Computed surface energy, density of states near the Fermi level and mean nearest-neighbour distance for a set of films with (010) faces

We calculate the surface energy, density of states near the Fermi level and mean nearest-neighbour distance of 9 films with (010) faces with PBE, using VASP, and collect the results in the table below.

```
crystal,crystal structure,film,surface energy (J/m²),DOS within 0.2 eV of the Fermi level (states/eV per atom),mean nearest-neighbour distance (Å)
AlMo3(010),Immm,6.6 Å,2.4,0.907,2.6467
Nb2WMo2(010),Fmm2,4.6 Å,2.6,1.135,2.6099
NiSb2(010),Pnnm,9.5 Å,0.7,0.548,2.5185
Co2Rh(010),Immm,5.4 Å,2.4,1.774,2.5155
NbMoAs2(010),P2_1/m,5.2 Å,1.5,0.532,2.4920
Al2CoPt2(010),Imm2,5.6 Å,1.7,0.828,2.4592
PtSi(010),Pnma,7.3 Å,1.4,0.400,2.3902
Ni3Pd2PtSi3(010),Amm2,5.3 Å,1.6,0.352,2.3389
Ti5C2N3(010),Immm,8.5 Å,1.3,0.303,2.0620
```

As the surface energy rises, the density of states near the Fermi level tends to rise too. The tendency breaks for Ni3Pd2PtSi3(010) and NiSb2(010). With 1.6 J/m² against 0.7 J/m², the surface energy of Ni3Pd2PtSi3(010) is higher, yet its density of states near the Fermi level (0.352 states/eV per atom) is lower than that of NiSb2(010) (0.548 states/eV per atom). Nb2WMo2(010) has the highest surface energy in the table, 2.6 J/m², and NiSb2(010) has the lowest, 0.7 J/m². The 3 crystals that contain molybdenum have a mean surface energy of 2.2 J/m². The others average 1.5 J/m².